Calculations with PBE in GPAW give the effective hole mass and band gap listed below for 6 crystals that contain barium. The mean atomic mass is given by the formula of each crystal and does not come from the calculations.

```
crystal,mean atomic mass (u),hole mass (mₑ),band gap (eV)
BaTiO3 (C222_1),46.64,1.776,2.20
BaCaZr2O6 (Fm-3m),45.59,1.282,3.23
Ba3HfTi2O9 (P4mm),55.35,1.224,1.78
BaLi2Se2 (I4/mmm),61.83,0.577,1.71
BaTe (rock salt),132.47,0.379,1.62
BaLiBi (P-62m),117.75,0.151,0.52
```

Crystals with a larger band gap tend to have a larger effective hole mass as well. One exception concerns BaCaZr2O6 and BaTiO3. The band gap is larger for BaCaZr2O6 (3.23 eV) than for BaTiO3 (2.20 eV), while the effective hole mass of BaCaZr2O6, at 1.282 mₑ, is smaller than that of BaTiO3, at 1.776 mₑ.

Among the crystals listed, 3 contain oxygen. Their mean band gap is 2.40 eV, compared with 1.28 eV for the rest. The band gap is largest for BaCaZr2O6, at 3.23 eV, and smallest for BaLiBi, at 0.52 eV. With PBE, calculated band gaps are generally smaller than the measured ones.